## Calculated volume per atom and density of states near the Fermi level of crystals of three elements

This exercise uses calculated data for 15 crystals of three elements. The table gives volume per atom and density of states near the Fermi level, obtained with PBEsol in ABINIT.

```
crystal          structure  volume per atom (Å³)  DOS within 0.2 eV of the Fermi level (states/eV per atom)
SiGe2Sn3              P3m1                  28.1                                                       0.03
La3SnO               Pm-3m                  24.8                                                       0.95
Au2SnBi              P-6m2                  24.0                                                       0.45
CsNbS3    cubic perovskite                  23.1                                                       0.40
LaAl2Ag             P4/nmm                  21.1                                                       0.44
Ti3AlGe              Pm-3m                  19.8                                                       0.93
TaAl6Cu             P4/mmm                  15.2                                                       0.52
TaMoSi               P-62m                  15.0                                                       0.35
Mo2GeC               P-6m2                  12.7                                                       0.41
TiTa3C4               Cmmm                  10.7                                                       0.31
TiTa3C4             P4/mmm                  10.7                                                       0.32
NbRuN2               P-3m1                  10.3                                                       0.60
NbRuN2               P-6m2                  10.3                                                       0.91
Ti4C3O                Cmmm                   9.8                                                       0.31
Ti3NbN4               Pmmm                   9.6                                                       0.40
```

Look at the column for the volume per atom. Its largest entry, 28.1 Å³, is that of SiGe2Sn3. Its smallest entry, 9.6 Å³, is that of Ti3NbN4. Sorting by the density of states near the Fermi level does not put the volume per atom in any clear order. The two quantities appear unrelated here.